What follows is a table of 10 crystals of space group C2/m that contain oxygen with their minimum optical phonon frequency, Poisson's ratio and volume per atom. None of the values is measured. All were calculated at the PBE level using the unnamed plane-wave code.

<table>
<tr><th>crystal</th><th>min. optical phonon at Γ (cm⁻¹)</th><th>Poisson's ratio</th><th>volume per atom (Å³)</th></tr>
<tr><td>MgSiO3</td><td>142</td><td>0.2268</td><td>10.4</td></tr>
<tr><td>MgGeO3</td><td>103</td><td>0.2558</td><td>11.3</td></tr>
<tr><td>Mg4Zn3O7</td><td>128</td><td>0.2610</td><td>9.9</td></tr>
<tr><td>Sc2Si2O7</td><td>131</td><td>0.3030</td><td>11.8</td></tr>
<tr><td>Y2Si2O7</td><td>110</td><td>0.3107</td><td>13.3</td></tr>
<tr><td>KSn2BiO6</td><td>-49</td><td>0.3253</td><td>18.6</td></tr>
<tr><td>Cd2Sb2O7</td><td>70</td><td>0.3652</td><td>16.3</td></tr>
<tr><td>Cd2Bi2O7</td><td>-93</td><td>0.3665</td><td>17.5</td></tr>
<tr><td>LaInCu2O4</td><td>70</td><td>0.3848</td><td>16.4</td></tr>
<tr><td>ZrHfO4</td><td>68</td><td>0.3853</td><td>14.5</td></tr>
</table>

The Poisson's ratio spans from 0.2268 for MgSiO3 up to 0.3853 for ZrHfO4. On the whole, crystals with a higher Poisson's ratio have a lower minimum optical phonon frequency, though there are exceptions. The tendency does not always hold. For LaInCu2O4 the Poisson's ratio is 0.3848, for KSn2BiO6 it is 0.3253. The minimum optical phonon frequency of LaInCu2O4 is 70 cm⁻¹, which is higher than the -49 cm⁻¹ of KSn2BiO6. We see the same kind of departure with Sc2Si2O7 and MgGeO3. Here the Poisson's ratio is higher for Sc2Si2O7 (0.3030) than for MgGeO3 (0.2558), and still the minimum optical phonon frequency of Sc2Si2O7 is higher, at 131 cm⁻¹ as opposed to 103 cm⁻¹ for MgGeO3. Compare Cd2Sb2O7 with Cd2Bi2O7. The Poisson's ratio is almost equal (0.3652 against 0.3665), while the minimum optical phonon frequency is 70 cm⁻¹ for the one and -93 cm⁻¹ for the other. Any negative frequency listed below represents an imaginary one. So wherever such a value appears, the structure is not stable in the form considered.